## Notes on films that contain oxygen: ionisation energy, band gap and electron affinity

Calculations with r2SCAN+D4 in VASP give the ionisation energy, band gap and electron affinity of 7 films that contain oxygen. The table collects the results. The geometries were not relaxed with the same method. They had been relaxed with PBE in advance.

| crystal | crystal structure | film | ionisation energy (eV) | band gap (eV) | electron affinity (eV) |
|---|---|---|---|---|---|
| Li2SO4(001) | P2_1/c | 8.0 Å | 7.4 | 6.463 | 0.9 |
| SiO2(001) | rutile | 8.1 Å | 7.2 | 3.145 | 4.1 |
| Al2O3(0001) | R-3c | 8.7 Å | 6.9 | 5.515 | 1.4 |
| MgO(100) | P4_2/mnm | 8.3 Å | 5.8 | 3.693 | 2.1 |
| CdO(110) | zinc blende | 5.5 Å | 5.7 | 1.067 | 4.7 |
| Mg3ZnO4(11-20) | P3m1 | 4.9 Å | 5.6 | 2.784 | 2.8 |
| LaCuSO(100) | P4/nmm | 8.0 Å | 4.1 | 1.879 | 2.2 |

At the top of the range lies Li2SO4(001), with an ionisation energy of 7.4 eV. At the bottom lies LaCuSO(100), with 4.1 eV. On the whole, the ionisation energy is higher where the band gap is larger. This is a tendency, not a law. Compare Al2O3(0001) and SiO2(001). The band gap of Al2O3(0001) is larger, at 5.515 eV against 3.145 eV. Yet its ionisation energy is lower: 6.9 eV against 7.2 eV.